What follows is a table of 11 sheets that contain zirconium. For each, the electron affinity, mean nearest-neighbour distance, band gap and layer spacing come from calculations with PBE+D3(BJ), carried out in the unnamed plane-wave code.

```
crystal,form,electron affinity (eV),mean nearest-neighbour distance (Å),band gap (eV),layer spacing (Å)
ZrHf2Se6,4 layers,5.2,2.67,0.28,6.0721
ZrHfS4,3 layers,5.3,2.54,1.00,5.7502
ZrHf2TiS8,2 layers,5.6,2.49,0.58,5.7223
Zr2TiSnN4Cl4,2 layers,5.3,2.20,1.35,8.0460
ZrSnS4,3 layers,6.4,2.56,0.16,5.7836
ZrSeS,2 layers,5.3,2.60,0.39,5.9499
Zr3HfS8,2 layers,5.4,2.55,1.01,5.7490
Zr3HfSe8,3 layers,5.2,2.68,0.25,6.0493
ZrGeTe4,2 layers,4.2,2.74,0.45,7.8577
ZrHf2S6,2 layers,5.3,2.54,1.06,5.7735
Zr3Hf2S10,2 layers,5.3,2.55,1.03,5.7596
```

No crystal here exceeds Zr2TiSnN4Cl4 in band gap, which reaches 1.35 eV, and none falls below ZrSnS4, at 0.16 eV. There is a general tendency in the table for a larger band gap to go along with a smaller mean nearest-neighbour distance. Compare ZrGeTe4 and ZrSnS4: the band gap is larger for ZrGeTe4 (0.45 eV, against 0.16 eV), while the mean nearest-neighbour distance is larger (2.74 Å, against 2.56 Å). On average, the band gap is 0.31 eV for the 3 crystals that contain selenium and 0.83 eV for the remaining ones.